The following table gives calculated maximum gap near the Fermi level and maximum atomic spin moment for 6 phosphorus vacancies. The calculations used r2SCAN and were carried out with VASP. The crystal structures were relaxed beforehand with PBEsol.

```json
[
  {"crystal": "MgSiP2", "crystal structure": "I-42d", "defect": "P vacancy, cell of 31 atoms", "max. gap near the Fermi level (eV)": 0.348, "max. spin moment of an atom (μB)": 0.1},
  {"crystal": "Al2PN", "crystal structure": "P3m1", "defect": "P vacancy, −2% biaxial strain in the (0001) plane, cell of 35 atoms", "max. gap near the Fermi level (eV)": 0.300, "max. spin moment of an atom (μB)": 0.1},
  {"crystal": "BPO4", "crystal structure": "I-4", "defect": "P vacancy, cell of 29 atoms", "max. gap near the Fermi level (eV)": 5.723, "max. spin moment of an atom (μB)": 0.2},
  {"crystal": "GaPO4", "crystal structure": "I-4", "defect": "P vacancy, cell of 29 atoms", "max. gap near the Fermi level (eV)": 3.280, "max. spin moment of an atom (μB)": 0.2},
  {"crystal": "B2PN", "crystal structure": "Cm", "defect": "P vacancy (site 2 of 3), cell of 35 atoms", "max. gap near the Fermi level (eV)": 0.598, "max. spin moment of an atom (μB)": 0.3},
  {"crystal": "FePI", "crystal structure": "Pmn2_1", "defect": "P vacancy, cell of 23 atoms", "max. gap near the Fermi level (eV)": 0.242, "max. spin moment of an atom (μB)": 2.1}
]
```

No systematic connection between the maximum gap near the Fermi level and the maximum atomic spin moment is apparent in these data.